**Mean nearest-neighbour distance, formation energy and density of crystals that contain lead**

We calculate the mean nearest-neighbour distance, formation energy and density of 17 crystals that contain lead with BEEF-vdW in VASP 6.6.1 and collect the values in the table below. The formula alone fixes the mean atomic mass, so it is not a calculated result.

| crystal | structure | mean atomic mass (u) | mean nearest-neighbour distance (Å) | formation energy (eV/atom) | density (g/cm³) |
|---|---|---|---|---|---|
| Zr5CdPb3 | P6_3/mcm | 132.2 | 2.995 | -0.1888 | 9.43 |
| Zr10ZnCdPb6 | P-31m | 129.6 | 2.940 | -0.2281 | 9.39 |
| Zr5ZnPb3 | P6_3/mcm | 127.0 | 2.907 | -0.2740 | 9.36 |
| AlAgPbTe4 | I-4 | 121.8 | 2.736 | -0.1973 | 5.54 |
| PbSe2 | I4/mcm | 121.7 | 2.695 | -0.3543 | 7.07 |
| FeCo2Pb | Heusler | 95.2 | 2.663 | 0.3392 | 10.87 |
| Fe2CoPb | F-43m | 94.5 | 2.662 | 0.3797 | 10.80 |
| Pb2Se3S | Fmm2 | 113.9 | 2.623 | -0.3551 | 6.84 |
| PbSeS | Ima2 | 106.1 | 2.544 | -0.3625 | 6.60 |
| Pb2SeS3 | Fmm2 | 98.3 | 2.488 | -0.3782 | 6.33 |
| MgBePb2As4 | I-4 | 93.4 | 2.462 | -0.0650 | 5.66 |
| PbS2 | I4/mcm | 90.4 | 2.436 | -0.4016 | 6.06 |
| ZnCu2PbSe2S2 | Fmm2 | 77.7 | 2.421 | -0.3663 | 5.47 |
| Sr2PbO4 | I4/mmm | 63.8 | 2.227 | -2.0610 | 6.20 |
| ScTaPb2O6 | Fm-3m | 73.6 | 2.195 | -2.4325 | 8.79 |
| NbPb2O4 | I4/mmm | 81.6 | 2.174 | -1.7523 | 8.66 |
| NbAlPb2O6 | Fm-3m | 63.0 | 2.130 | -2.2164 | 8.39 |

The mean nearest-neighbour distance peaks at 2.995 Å for Zr5CdPb3 and bottoms out at 2.130 Å for NbAlPb2O6. A larger mean nearest-neighbour distance tends to go with a higher mean atomic mass. FeCo2Pb breaks the pattern relative to Pb2Se3S. Its mean nearest-neighbour distance is larger (2.663 Å against 2.623 Å), and still its mean atomic mass is lower (95.2 u against 113.9 u).